Calculated values of the substitution energy and distance to the site's neighbours are reported here for 8 point defects in crystals that contain selenium. All calculations used MACE-MPA-0+D3(BJ) as implemented in MACE 0.3.16.

| crystal | crystal structure | defect | substitution energy (eV) | mean distance to neighbours (Å) |
|---|---|---|---|---|
| GaInSe2 | P-6m2 | Pb-doped, cell of 32 atoms | 1.109 | 2.76 |
| SnSe2 | CdI2 type | Lu-doped, cell of 27 atoms | −2.665 | 2.79 |
| Al2TeSe | – | Sb-doped, sheet, cell of 36 atoms | 1.597 | 2.64 |
| ZrHfSe3S3 | Pm | P-doped, cell of 32 atoms | 1.768 | 2.70 |
| W2Te2SeS | P3m1 | P-doped, cell of 24 atoms | 1.208 | 2.41 |
| Hg2TeSe | R3m | Ag-doped, cell of 28 atoms | 0.149 | 2.69 |
| WMo3Se2S6 | P3m1 | As-doped, cell of 36 atoms | 1.052 | 2.57 |
| In5AgSe4S4 | P-42m | Al-doped, cell of 28 atoms | −0.853 | 2.36 |

No clear relation between substitution energy and distance to the site's neighbours is evident in this table.

The defect energies refer to neutral defects and to atoms exchanged with the pure elements.